## Overview of mean nearest-neighbour distance and density in crystals that contain cadmium

For 9 crystals that contain cadmium, the mean nearest-neighbour distance and density were calculated with PET-OMat-S in UPET. The results are given below. The mean atomic mass is not a calculated result but follows directly from the formula.

\begin{tabular}{lrrrr}
\hline
crystal & structure & mean atomic mass (u) & mean nearest-neighbour distance (Å) & density (g/cm³) \\
\hline
Mg3CdO4 & Pm-3m & 31.2 & 2.223 & 4.7 \\
Li2Cd2SbN & R3m & 62.4 & 2.375 & 5.4 \\
Cd2GeSnAs4 & I-42m & 89.5 & 2.572 & 5.3 \\
MgCdSe2 & P6\_3mc & 73.7 & 2.623 & 4.3 \\
CdHgAsCl & P3m1 & 105.8 & 2.634 & 5.6 \\
Cd3BiAs2P & P-6m2 & 103.9 & 2.663 & 5.5 \\
CdAu2Pt2Ge & P-6m2 & 161.5 & 2.722 & 15.4 \\
MnCdTe2 & P-4m2 & 105.6 & 2.778 & 5.2 \\
In3Cd & P6\_3/mmc & 114.2 & 3.336 & 7.1 \\
\hline
\end{tabular}

The density mostly increases along with the mean atomic mass, with some exceptions. One exception is MnCdTe2 compared with Li2Cd2SbN. Its mean atomic mass of 105.6 u exceeds the 62.4 u of Li2Cd2SbN, while its density of 5.2 g/cm³ is lower than the 5.4 g/cm³ of Li2Cd2SbN. With a volume per atom of 34.001 Å³, the atoms of MnCdTe2 occupy more space than those of Li2Cd2SbN, which need 19.075 Å³. This outweighs their larger mass and makes MnCdTe2 the less dense crystal. CdAu2Pt2Ge shows the highest density in the table (15.4 g/cm³). The lowest density belongs to MgCdSe2 (4.3 g/cm³).